The following 10 crystals that contain zinc were calculated with PET-OMat-S in UPET, and the table reports their isotopically pure lattice thermal conductivity at 300 K, mean nearest-neighbour distance and density.

<table>
<tr><th>crystal</th><th>structure</th><th>lattice thermal conductivity at 300 K, single isotopes (W/(m K))</th><th>mean nearest-neighbour distance (Å)</th><th>density (g/cm³)</th></tr>
<tr><td>ZnBeS2</td><td>P6_3mc</td><td>24.2</td><td>2.1763</td><td>3.32</td></tr>
<tr><td>SrZn2P2</td><td>P-3m1</td><td>6.4</td><td>2.5941</td><td>4.45</td></tr>
<tr><td>ZnF2</td><td>rutile</td><td>6.4</td><td>2.0666</td><td>4.68</td></tr>
<tr><td>Mg3Zn2O5</td><td>R-3m</td><td>7.1</td><td>2.1343</td><td>4.77</td></tr>
<tr><td>ZnSe</td><td>zinc blende</td><td>16.8</td><td>2.4854</td><td>5.07</td></tr>
<tr><td>ZnSnAs2</td><td>P-4m2</td><td>16.3</td><td>2.5360</td><td>5.27</td></tr>
<tr><td>ZnCd5Se6</td><td>P3m1</td><td>4.9</td><td>2.6347</td><td>5.28</td></tr>
<tr><td>ZnCu2GeSe4</td><td>I-4</td><td>5.0</td><td>2.4316</td><td>5.35</td></tr>
<tr><td>Zn2CdTe3</td><td>I-4m2</td><td>6.2</td><td>2.7159</td><td>5.47</td></tr>
<tr><td>ZnHgS2</td><td>P6_3mc</td><td>2.1</td><td>2.4184</td><td>5.85</td></tr>
</table>

Crystals with a higher isotopically pure lattice thermal conductivity at 300 K tend to have a lower density, although the trend is not without exceptions. A case that does not fit is the comparison of ZnSe (isotopically pure lattice thermal conductivity at 300 K 16.8 W/(m K), density 5.07 g/cm³) with SrZn2P2 (isotopically pure lattice thermal conductivity at 300 K 6.4 W/(m K), density 4.45 g/cm³), where the higher isotopically pure lattice thermal conductivity at 300 K is accompanied by a higher density. Likewise, ZnSnAs2 has a higher isotopically pure lattice thermal conductivity at 300 K than ZnF2 (16.3 W/(m K) and 6.4 W/(m K), respectively), but a higher density (5.27 g/cm³ and 4.68 g/cm³). Among the crystals listed, ZnBeS2 has the highest isotopically pure lattice thermal conductivity at 300 K, at 24.2 W/(m K), while ZnHgS2 has the lowest, at 2.1 W/(m K).